## Band gap and surface energy: films that contain tellurium

Below are 6 films that contain tellurium, each with its band gap and surface energy as calculated with PBE+D3(BJ) in CP2K.

```
crystal           crystal structure    film  band gap (eV)  surface energy (J/m²)
TeO2(001)                  P4_32_12   5.6 Å           0.83                  1.044
CuTe(110)                 rock salt   7.6 Å           0.00                  0.928
Bi2TeO2(101)                 I4/mmm  11.3 Å           0.60                  0.791
BiSb3Te4Se2(010)                 Cm   4.2 Å           1.23                  0.406
ZnCdTe2(110)                  I-42d   8.9 Å           1.72                  0.395
Hg2TeSe(110)                 Pmc2_1   3.9 Å           0.98                  0.235
```

Crystals with a larger band gap mostly have a lower surface energy. CuTe(110) and TeO2(001) are one counterexample. The band gap of TeO2(001) (0.83 eV) is larger than that of CuTe(110) (0.00 eV), but the surface energy of TeO2(001) (1.044 J/m²) is higher than that of CuTe(110) (0.928 J/m²). The surface energy ranges from 0.235 J/m² for Hg2TeSe(110) up to 1.044 J/m² for TeO2(001).